Here we report calculated outward shift of the neighbours and maximum shift of a host atom for 10 point defects in crystals that contain arsenic. All values come from PBEsol calculations run in VASP 6.6.1.

| crystal | crystal structure | defect | mean outward shift of neighbours (Å) | max. shift of a host atom (Å) |
|---|---|---|---|---|
| InAs | zinc blende | In-on-As antisite, cell of 32 atoms | 0.11 | 0.11 |
| AlB2Sb2As | P3m1 | Sb-on-As antisite, cell of 24 atoms | 0.11 | 0.15 |
| Al6SbAs5 | P31m | Al-on-As antisite (site 1 of 2), cell of 36 atoms | 0.09 | 0.14 |
| Ca3In2As4 | Pnnm | As vacancy (7-fold site), cell of 35 atoms | 0.01 | 0.36 |
| Ag3As | P6_3cm | Ag vacancy (site 3 of 4), cell of 23 atoms | −0.03 | 0.33 |
| In2SbAs | P3m1 | As-on-Sb antisite, cell of 36 atoms | −0.13 | 0.15 |
| Ga4In4SbAs7 | Amm2 | As vacancy (site 3 of 5), cell of 31 atoms | −0.23 | 0.51 |
| In4Sb3As | P-43m | As vacancy, cell of 31 atoms | −0.33 | 0.33 |
| AlGa3Sb3As | R3m | Sb vacancy (site 3 of 3), −1.5% biaxial strain in the (0001) plane, cell of 31 atoms | −0.43 | 0.61 |
| Ga5InSb4As2 | P3m1 | As vacancy (next to 1 Ga and 3 In), cell of 35 atoms | −0.50 | 0.60 |

- The mean outward shift of the neighbours is −0.39 Å among the 3 entries that contain gallium and −0.02 Å among those that do not.
- The maximum shift of a host atom and the outward shift of the neighbours largely run against each other here: a larger maximum shift of a host atom usually comes with a smaller outward shift of the neighbours.
- The trend does not hold for the As vacancy in Ca3In2As4 and the As-on-Sb antisite in In2SbAs. Although the maximum shift of a host atom of the As vacancy in Ca3In2As4 is larger (0.36 Å versus 0.15 Å), its outward shift of the neighbours (0.01 Å) is larger than that of the As-on-Sb antisite in In2SbAs (−0.13 Å).